Calculated band gap, surface energy, mean nearest-neighbour distance and work function for films that contain indium

Below are band gap, surface energy, mean nearest-neighbour distance and work function for 14 films that contain indium. They come from calculations with PBE, carried out in GPAW 26.7.0.

```
crystal          crystal structure    film  band gap (eV)  surface energy (J/m²)  mean nearest-neighbour distance (Å)  work function (eV)
Hf4InAg(100)                  C2/m  17.5 Å            0.0                    2.6                                3.004                3.89
InCuO2(10-10)                 R-3m   5.8 Å            0.0                    1.2                                1.890                5.55
TaInS2(11-20)                P-6m2  10.0 Å            0.0                    1.0                                2.550                4.13
Li2LuIn(110)               Heusler   9.6 Å            0.0                    0.9                                2.909                3.20
Lu2Al2InAs(010)               Amm2   6.3 Å            0.0                    0.9                                2.832                3.99
InS(010)                      Pnnm  21.4 Å            0.0                    0.8                                2.561                4.44
InP(110)                 rock salt   5.9 Å            0.0                    0.7                                2.710                4.66
In4CuAg(100)                  I422  13.7 Å            0.0                    0.5                                2.805                3.96
GaIn2Sb2As(010)               Imm2  13.5 Å            0.0                    0.4                                2.664                4.49
InCu3O2(100)                    P2   9.1 Å            0.0                    0.4                                1.938                3.94
In8CuAu(010)                  C222  18.3 Å            0.0                    0.4                                2.792                3.91
InTl(11-20)                   R-3m   7.0 Å            0.0                    0.3                                3.236                3.74
Al2In(10-10)             CdI2 type  15.9 Å            0.0                    0.2                                2.860                3.86
InSb2P3(11-20)               P-6m2   9.3 Å            0.0                    0.2                                2.505                4.55
```

Of all entries, InTl(11-20) shows the largest mean nearest-neighbour distance (3.236 Å) and InCuO2(10-10) the smallest (1.890 Å). Crystals with a larger mean nearest-neighbour distance tend to have a smaller work function, though not in every case. Compare InP(110) and InCu3O2(100): mean nearest-neighbour distance 2.710 Å and 1.938 Å, work function 4.66 eV and 3.94 eV. Here the crystal with the larger mean nearest-neighbour distance has the larger work function, against the trend.